Calculated mean nearest-neighbour distance and formation energy of crystals that contain carbon

Listed below are the mean nearest-neighbour distance and formation energy of 11 crystals that contain carbon, as calculated with MACE-MPA-0 in MACE. No calculation is needed for the mean atomic mass, which follows from the formula alone.

<table>
<tr><th>crystal</th><th>structure</th><th>mean nearest-neighbour distance (Å)</th><th>mean atomic mass (u)</th><th>formation energy (eV/atom)</th></tr>
<tr><td>Si14GeC</td><td>Pm</td><td>2.27</td><td>29.86</td><td>0.107</td></tr>
<tr><td>TaNb3C4</td><td>Pm-3m</td><td>2.25</td><td>63.46</td><td>-0.572</td></tr>
<tr><td>Hf5VC4</td><td>P-3m1</td><td>2.22</td><td>99.14</td><td>-0.623</td></tr>
<tr><td>NbW2Mo3C6</td><td>P3m1</td><td>2.19</td><td>68.38</td><td>-0.118</td></tr>
<tr><td>Ru4Si3C</td><td>R3</td><td>2.18</td><td>62.57</td><td>-0.229</td></tr>
<tr><td>Ta4Nb2CN2</td><td>P1</td><td>2.17</td><td>105.52</td><td>-0.773</td></tr>
<tr><td>Ti4W3MoC4N4</td><td>P3m1</td><td>2.16</td><td>58.94</td><td>-0.622</td></tr>
<tr><td>Ti2CO</td><td>R-3m</td><td>2.13</td><td>30.94</td><td>-1.879</td></tr>
<tr><td>Ti3Mo3CN5</td><td>P3m1</td><td>2.12</td><td>42.79</td><td>-0.931</td></tr>
<tr><td>HfV4CN4</td><td>R3m</td><td>2.08</td><td>45.03</td><td>-1.057</td></tr>
<tr><td>CO2</td><td>P3_221</td><td>1.40</td><td>14.67</td><td>-0.905</td></tr>
</table>

At the top end of the formation energy range stands Si14GeC with 0.107 eV/atom. The bottom end is Ti2CO with -1.879 eV/atom. Sorting by formation energy brings out a trend: the mean nearest-neighbour distance is mostly larger where the formation energy is higher, even if not in every case. One exception is CO2: its formation energy is higher than that of Ti2CO (-0.905 eV/atom against -1.879 eV/atom), yet its mean nearest-neighbour distance is smaller, at 1.40 Å against 2.13 Å. Likewise, NbW2Mo3C6 has a higher formation energy than TaNb3C4 (-0.118 eV/atom and -0.572 eV/atom, respectively), while its mean nearest-neighbour distance is smaller than that of TaNb3C4 (2.19 Å against 2.25 Å).

These results say nothing about whether each crystal can be made. A number of them exist only on paper.